The table below gives the calculated band gap, volume per atom and minimum optical phonon frequency of 12 crystals that contain germanium, obtained with PBE in VASP. The mean atomic mass follows from the formula alone and needs no calculation.

| crystal | structure | band gap (eV) | volume per atom (Å³) | mean atomic mass (u) | min. optical phonon at Γ (cm⁻¹) |
|---|---|---|---|---|---|
| Si5Ge | I-4m2 | 0.57 | 20.9 | 35.5 | 112.6 |
| GeC | R-3m | 0.54 | 12.6 | 42.3 | 134.7 |
| ZnGeO2 | Cmmm | 0.64 | 15.5 | 42.5 | −180.9 |
| GeSnO4 | I4_1md | 0.76 | 11.2 | 42.6 | 122.7 |
| Si2Ge | I-4m2 | 0.56 | 21.4 | 42.9 | 98.6 |
| SiGe | Ama2 | 0.41 | 21.9 | 50.4 | 68.1 |
| AlNi2Ge | Heusler | 0.00 | 12.4 | 54.2 | 126.1 |
| Ni2SiGe | Pmn2_1 | 0.00 | 13.0 | 54.5 | 119.1 |
| GeSnS2 | R-3m | 0.00 | 22.5 | 63.9 | −93.1 |
| GeSn2S3 | P-3m1 | 0.00 | 23.3 | 67.7 | −84.4 |
| Ge3Sn | P-3m1 | 0.00 | 27.1 | 84.1 | 36.6 |
| Ge3Pb | Cmcm | 0.00 | 28.5 | 106.3 | 27.5 |

On the whole, the volume per atom is smaller where the minimum optical phonon frequency is higher. Compare Ge3Sn and ZnGeO2: 36.6 cm⁻¹ against −180.9 cm⁻¹ for the minimum optical phonon frequency, but 27.1 Å³ against 15.5 Å³ for the volume per atom, so the volume per atom of Ge3Sn is larger despite its higher minimum optical phonon frequency. GeC has the highest minimum optical phonon frequency in the table (134.7 cm⁻¹), and ZnGeO2 the lowest minimum optical phonon frequency (−180.9 cm⁻¹). In the table of phonon frequencies, a negative value stands for an imaginary frequency, which means the structure is not stable in this form.